### Computed mean nearest-neighbour distance and surface energy for films with (100) faces that contain germanium

We calculated the mean nearest-neighbour distance and surface energy of 9 films with (100) faces that contain germanium with PET-MAD-S 1.6, using UPET 0.3.1. The results are given in the table.

| crystal | crystal structure | film | mean nearest-neighbour distance (Å) | surface energy (J/m²) |
|---|---|---|---|---|
| Si2Ge3C(100) | Imm2 | 3.6 Å | 2.00 | 0.965 |
| Y2AlGe2Sn(100) | C2/m | 15.6 Å | 2.82 | 1.276 |
| Ge2Sn3(100) | P4/mbm | 8.0 Å | 2.78 | 0.334 |
| RhGe(100) | Pnma | 11.4 Å | 2.44 | 2.034 |
| Sc2GeTe4(100) | I-4m2 | 14.6 Å | 2.82 | 0.228 |
| TiNiGe(100) | Pnma | 9.3 Å | 2.36 | 2.401 |
| LaCu2Ge2(100) | I4/mmm | 4.2 Å | 2.53 | 1.347 |
| TiPtGe2(100) | Pmn2_1 | 5.5 Å | 2.53 | 1.407 |
| Cr3GeN(100) | P-42_1m | 7.9 Å | 1.99 | 2.408 |

Of all entries, Cr3GeN(100) has the highest surface energy (2.408 J/m²). Sc2GeTe4(100) has the lowest (0.228 J/m²). Crystals with a larger mean nearest-neighbour distance mostly have a lower surface energy.

An exception is TiPtGe2(100). Its mean nearest-neighbour distance is larger than that of Si2Ge3C(100) (2.53 Å against 2.00 Å), but its surface energy is higher: 1.407 J/m² against 0.965 J/m². With almost equal mean nearest-neighbour distances (2.00 Å and 1.99 Å), Si2Ge3C(100) and Cr3GeN(100) still differ in surface energy: 0.965 J/m² against 2.408 J/m².